**Table of substitution energy and change in volume per atom for gallium-doped crystals**

For 10 gallium-doped crystals, substitution energy and change in volume per atom were calculated with r2SCAN in GPAW and are given in the table.

```
crystal  crystal structure                      defect  substitution energy (eV)  change in volume (%)
Zn2SeS              P6_3mc  Ga-doped, cell of 32 atoms                       1.8                  1.45
ZrSiC2                 R3m  Ga-doped, cell of 28 atoms                       1.6                  1.28
GeC            zinc blende  Ga-doped, cell of 32 atoms                       1.0                  0.44
Mo3Si                Pm-3n  Ga-doped, cell of 32 atoms                       0.4                  0.39
Si5Ge7                P3m1  Ga-doped, cell of 36 atoms                       0.3                  0.42
Si2Ge3C               P3m1  Ga-doped, cell of 24 atoms                       0.1                  0.00
SiGe7                 Amm2  Ga-doped, cell of 32 atoms                       0.1                 −0.08
WMoSi4                  P2  Ga-doped, cell of 36 atoms                       0.0                  0.54
Ti3Al             P6_3/mmc  Ga-doped, cell of 24 atoms                      −0.2                 −0.37
CaAl2          cubic Laves  Ga-doped, cell of 24 atoms                      −0.2                 −0.28
```

The largest change in volume per atom was found for Ga-doped Zn2SeS, at 1.45 %. The smallest change in volume per atom was that of Ga-doped Ti3Al, at −0.37 %. A tendency showed between substitution energy and change in volume per atom: the two mostly rose together. The comparison of Ga-doped Mo3Si with Ga-doped WMoSi4 ran the other way. With 0.4 eV against 0.0 eV, Ga-doped Mo3Si had the higher substitution energy, yet its change in volume per atom of 0.39 % was smaller than the 0.54 % of Ga-doped WMoSi4.

The energies listed are for neutral defects, where atoms were exchanged with the pure elements.